## Band gaps across crystals of four elements

For 14 crystals of four elements I calculated the band gaps with LDA, using VASP. The results are in the table below. Structure relaxation was done earlier with PBE, and I kept those structures here. I took the mean atomic mass straight from the formula, not from the calculations.

| crystal | structure | mean atomic mass (u) | band gap (eV) |
|---|---|---|---|
| K2Ba3Sr2Ca | R3m | 88.2 | 0.000 |
| CaZrAl2Se6 | I-42m | 65.9 | 0.000 |
| SrRu2PbO6 | Imm2 | 59.3 | 0.000 |
| LiPb2BiO6 | P4/mmm | 72.6 | 0.000 |
| Ta3Al2W3C4 | P-3m1 | 99.7 | 0.000 |
| La2CoSnO6 | Fm-3m | 55.1 | 0.000 |
| Cs2Mg3SeN2 | P6/mmm | 55.7 | 0.182 |
| Y3Sc2InN6 | P3m1 | 46.3 | 0.428 |
| Sr2ScNbO6 | P4/mmm | 40.9 | 0.676 |
| Al3GaIn2N6 | P3m1 | 38.7 | 1.012 |
| Sr2ZrTiO6 | I4/m | 41.0 | 2.522 |
| Sr2TiSnO6 | P4/mmm | 43.8 | 2.645 |
| RbAgGeF6 | P3m1 | 42.2 | 2.680 |
| Y2SiGeO7 | Cm | 35.5 | 4.203 |

Sorting by band gap puts the crystals roughly, but not exactly, in order of falling mean atomic mass. Sr2TiSnO6 does not fit the trend. Compared with Sr2ScNbO6, its band gap is larger (2.645 eV against 0.676 eV), while its mean atomic mass is higher (43.8 u against 40.9 u). I also found RbAgGeF6 and Al3GaIn2N6 going against it. With 2.680 eV against 1.012 eV, RbAgGeF6 has a larger band gap than Al3GaIn2N6, while its mean atomic mass of 42.2 u is higher than that of Al3GaIn2N6, which is 38.7 u. I expect the LDA band gaps to be on the small side, since LDA usually gives smaller gaps than measurement.